### The minimum direct gaps of crystals that contain aluminium

Calculated with LDA in GPAW, the minimum direct gaps of 11 crystals that contain aluminium are set out below. The geometries were taken from an earlier relaxation with PBEsol. Mean atomic masses are taken from the formulae and do not come from the calculations.

| crystal | minimum direct gap (eV) | mean atomic mass (u) |
|---|---|---|
| AlHO2 (Pmn2_1) | 5.981 | 15.00 |
| MgAl2O4 (Imma) | 4.704 | 20.32 |
| ScAlO3 (R32) | 4.416 | 23.99 |
| ScAlN2 (C2/m) | 1.609 | 24.99 |
| Sc2Al3GaN6 (Cm) | 1.580 | 27.05 |
| AlBAsN (R3m) | 0.636 | 31.68 |
| Al3AsP2 (P3m1) | 2.287 | 36.30 |
| Al3InP4 (Amm2) | 1.374 | 39.96 |
| Al3BAs4 (Amm2) | 0.408 | 48.93 |
| Al2HgS4 (spinel) | 1.340 | 54.68 |
| YAlSe3 (R-3c) | 0.649 | 70.56 |

The largest minimum direct gap in the table belongs to AlHO2, at 5.981 eV, and the smallest to Al3BAs4, at 0.408 eV. Where the mean atomic mass is higher, the minimum direct gap is generally smaller. Compare Al3AsP2 with Sc2Al3GaN6: the mean atomic mass is 36.30 u for Al3AsP2 and 27.05 u for Sc2Al3GaN6, so higher for Al3AsP2, whereas the minimum direct gap of Al3AsP2, 2.287 eV, is larger than that of Sc2Al3GaN6, 1.580 eV. Al3InP4 and AlBAsN likewise break the trend. The mean atomic mass of Al3InP4 is higher, at 39.96 u compared with 31.68 u, whereas its minimum direct gap is larger: 1.374 eV against 0.636 eV for AlBAsN. Of the crystals listed, 3 contain oxygen. Their mean minimum direct gap is 5.034 eV, compared with 1.235 eV for the others.